### On the lattice parameter a and elastic constant C12 of crystals with the rock-salt structure

Here I collect 17 crystals with the rock-salt structure together with their lattice parameter a and elastic constant C12. All values come from my own PBEsol calculations in SIESTA.

```
crystal  a (Å)  C12 (GPa)
CsI      7.597       4.15
CsBr     7.078       6.29
CsCl     6.801       8.21
NaBr     5.942       9.01
NaCl     5.618      10.40
YBi      6.241      17.54
CsF      5.866      17.57
ScBi     5.961      23.17
YAs      5.762      24.99
HgTe     5.955      34.41
CdS      5.407      50.15
CuCl     5.014      62.42
MgO      4.238      76.82
SnN      4.872      96.15
ZnO      4.243     117.60
NbC      4.455     123.36
AlN      4.052     148.77
```

As a rough rule, the larger the lattice parameter a, the lower the elastic constant C12, with some exceptions. Compare HgTe and NaCl. The lattice parameter a is 5.955 Å for HgTe and 5.618 Å for NaCl, the elastic constant C12 34.41 GPa and 10.40 GPa. Here the crystal with the larger lattice parameter a has the higher elastic constant C12, contrary to the trend. YBi and NaBr break the tendency too. I get a larger lattice parameter a for YBi (6.241 Å, compared with 5.942 Å for NaBr), but the elastic constant C12 of YBi is higher, at 17.54 GPa compared with 9.01 GPa. I find a rise in lattice parameter a at each step of CsF 5.866 Å, CsCl 6.801 Å, CsBr 7.078 Å, CsI 7.597 Å, where one element is replaced by the one below it in the group. Splitting the table into the 4 crystals that contain caesium and the rest, I find mean values of lattice parameter a of 6.835 Å and 5.212 Å. The lattice parameter a ranges from 4.052 Å for AlN up to 7.597 Å for CsI.